Calculated lattice parameter c and volume per atom for crystals of space group P6_3/mmc that contain carbon

We calculated the lattice parameter c and volume per atom of 6 crystals of space group P6_3/mmc that contain carbon with PET-OMAD-S+D3(BJ), using UPET. The results are summarized in the table.

```
crystal	c (Å)	volume per atom (Å³)
GeC	7.73	17.2
SiC	7.53	15.4
Ag2CO3	6.99	12.9
K2CO3	6.69	15.5
Na2CO3	6.08	11.9
Li2CO3	5.40	9.2
```

The largest lattice parameter c in the table belongs to GeC, at 7.73 Å, and the smallest to Li2CO3, at 5.40 Å. In most cases, a crystal whose volume per atom is larger also has a larger lattice parameter c. For K2CO3 and SiC, the relation is reversed. The volume per atom of K2CO3 is larger (15.5 Å³ against 15.4 Å³), but its lattice parameter c is smaller (6.69 Å against 7.53 Å). Consider Li2CO3 5.40 Å, Na2CO3 6.08 Å, K2CO3 6.69 Å. Here a single element moves down its group, and each step gives a higher value of the lattice parameter c.